The values in the table are computed ones: the formation energy, mean nearest-neighbour distance and lattice parameter c of 7 crystals of space group I4mm that contain sulfur, from HSE06 runs in VASP 6.6.1.

\begin{tabular}{lrrr}
\hline
crystal & formation energy (eV/atom) & mean nearest-neighbour distance (Å) & c (Å) \\
\hline
Sr4Cu4Se2SOF4 & -2.19 & 2.386 & 17.36 \\
Ba2Ca2BiSbS & -1.50 & 3.025 & 18.12 \\
Ba2Ca2BiAsS & -1.46 & 2.989 & 17.73 \\
Ba2Ca2BiPS & -1.39 & 2.969 & 17.58 \\
Ba4BiPS & -1.26 & 3.100 & 17.66 \\
BaCa2PbBiSbS & -1.11 & 2.911 & 17.59 \\
Ca2Pb2BiSbS & -0.70 & 2.854 & 17.42 \\
\hline
\end{tabular}

In the lattice parameter c column the two ends are Ba2Ca2BiSbS and Sr4Cu4Se2SOF4: Ba2Ca2BiSbS has the largest lattice parameter c with 18.12 Å, and Sr4Cu4Se2SOF4 the smallest lattice parameter c with 17.36 Å. There is a tendency in the table: a larger mean nearest-neighbour distance mostly comes with a larger lattice parameter c. The tendency does not hold for Ba2Ca2BiPS and BaCa2PbBiSbS. The mean nearest-neighbour distance of Ba2Ca2BiPS is larger, 2.969 Å compared with 2.911 Å, but its lattice parameter c, 17.58 Å, is smaller than that of BaCa2PbBiSbS, 17.59 Å.